The following table collects the calculated electron affinity and mean nearest-neighbour distance of 10 films with (001) faces. The calculations were carried out in GPAW 26.7.0 at the LDA level.

| crystal | crystal structure | film | electron affinity (eV) | mean nearest-neighbour distance (Å) |
|---|---|---|---|---|
| BaCO3(001) | Pnma | 13.3 Å | 0.736 | 1.5569 |
| SrS(001) | rock salt | 14.8 Å | 2.541 | 2.9309 |
| RbF(001) | rock salt | 8.2 Å | 0.971 | 2.7106 |
| CdS(001) | rock salt | 10.8 Å | 5.173 | 2.6171 |
| MgCdO2(001) | – | 8 Å, Cd at the surface | 3.068 | 2.0853 |
| MgSiO3(001) | Pnma | 9.5 Å | 3.398 | 1.8038 |
| RbAgF2(001) | – | 11 Å, Ag at the surface | 5.130 | 2.3998 |
| MgZnO2(001) | – | 8 Å, Zn at the surface | 3.778 | 2.0812 |
| CaO(001) | rock salt | 14.2 Å | 1.267 | 2.3274 |
| Hf3TiO8(001) | Immm | 10.0 Å | 5.604 | 1.9612 |

The mean nearest-neighbour distance gives no reliable indication of the electron affinity in this set. With respect to the electron affinity, the extremes are Hf3TiO8(001) at 5.604 eV and BaCO3(001) at 0.736 eV.